Data set of crystals with the wurtzite structure with band gap, minimum optical phonon frequency, lattice parameter c and density

This table lists 7 crystals with the wurtzite structure with their band gap, minimum optical phonon frequency, lattice parameter c and density. All values were calculated with vdW-DF-C09 in SIESTA.

```
crystal  band gap (eV)  min. optical phonon at Γ (cm⁻¹)   c (Å)  density (g/cm³)
InN               0.00                            76.12  5.7784              6.7
GaN               1.79                           140.60  5.2249              6.0
CuO               0.00                            66.30  5.3899              6.0
AlSb              1.10                            50.66  7.1923              4.2
SiGe              0.44                            63.12  6.4989              3.8
AlN               4.20                           231.69  5.0132              3.2
AlP               1.89                            94.92  6.3923              2.3
```

A higher minimum optical phonon frequency usually comes with a smaller lattice parameter c in this table, with some exceptions. For AlP and CuO the tendency is reversed: minimum optical phonon frequency 94.92 cm⁻¹ against 66.30 cm⁻¹, lattice parameter c 6.3923 Å against 5.3899 Å, so AlP has the higher minimum optical phonon frequency but the larger lattice parameter c. At the top end of the lattice parameter c range stands AlSb with 7.1923 Å. The bottom end is AlN with 5.0132 Å. Along AlN 5.0132 Å, GaN 5.2249 Å, InN 5.7784 Å, where one element moves down its group of the periodic table, the lattice parameter c goes up at every step. Averaged over the 3 crystals that contain nitrogen, the lattice parameter c is 5.3388 Å, against 6.3683 Å for the rest.